The following table reports calculated density, mean nearest-neighbour distance and density of states near the Fermi level for 9 crystals that contain lanthanum. The calculations were made with PBEsol, and VASP was used throughout. It should be understood that the mean atomic mass follows from the formula and is not a calculated result.

```json
[
  {"crystal": "La2AuPt (Amm2)", "density (g/cm³)": 11.0, "mean nearest-neighbour distance (Å)": 3.045, "DOS within 0.2 eV of the Fermi level (states/eV per atom)": 0.8, "mean atomic mass (u)": 167},
  {"crystal": "La2Sc2SiGe (I4mm)", "density (g/cm³)": 5.3, "mean nearest-neighbour distance (Å)": 2.964, "DOS within 0.2 eV of the Fermi level (states/eV per atom)": 1.3, "mean atomic mass (u)": 78},
  {"crystal": "LaZnNi (P-62m)", "density (g/cm³)": 7.7, "mean nearest-neighbour distance (Å)": 2.717, "DOS within 0.2 eV of the Fermi level (states/eV per atom)": 0.7, "mean atomic mass (u)": 88},
  {"crystal": "LaGa2Pt3 (P6/mmm)", "density (g/cm³)": 13.3, "mean nearest-neighbour distance (Å)": 2.675, "DOS within 0.2 eV of the Fermi level (states/eV per atom)": 0.3, "mean atomic mass (u)": 144},
  {"crystal": "LaTi2S4I (P4/mmm)", "density (g/cm³)": 4.0, "mean nearest-neighbour distance (Å)": 2.469, "DOS within 0.2 eV of the Fermi level (states/eV per atom)": 0.6, "mean atomic mass (u)": 61},
  {"crystal": "LaPd3B (Pm-3m)", "density (g/cm³)": 9.5, "mean nearest-neighbour distance (Å)": 2.354, "DOS within 0.2 eV of the Fermi level (states/eV per atom)": 0.9, "mean atomic mass (u)": 94},
  {"crystal": "CaLaNi2C6 (Fm-3m)", "density (g/cm³)": 5.3, "mean nearest-neighbour distance (Å)": 2.093, "DOS within 0.2 eV of the Fermi level (states/eV per atom)": 0.9, "mean atomic mass (u)": 37},
  {"crystal": "LaScTiBiO6 (R3)", "density (g/cm³)": 7.1, "mean nearest-neighbour distance (Å)": 2.076, "DOS within 0.2 eV of the Fermi level (states/eV per atom)": 0.3, "mean atomic mass (u)": 54},
  {"crystal": "La2TiMnO6 (P4/mmm)", "density (g/cm³)": 6.8, "mean nearest-neighbour distance (Å)": 2.072, "DOS within 0.2 eV of the Fermi level (states/eV per atom)": 0.3, "mean atomic mass (u)": 48}
]
```

- The largest mean nearest-neighbour distance in the table belongs to La2AuPt (3.045 Å). The smallest is that of La2TiMnO6 (2.072 Å).
- A tendency is apparent: the mean atomic mass is mostly higher in those crystals where the mean nearest-neighbour distance is larger.
- An exception is found in La2Sc2SiGe and LaGa2Pt3. The mean nearest-neighbour distance of La2Sc2SiGe is larger (2.964 Å against 2.675 Å), but its mean atomic mass, at 78 u, is lower than that of LaGa2Pt3, at 144 u.

The present calculations say nothing about whether each of these crystals can be made, and a number of them remain hypothetical.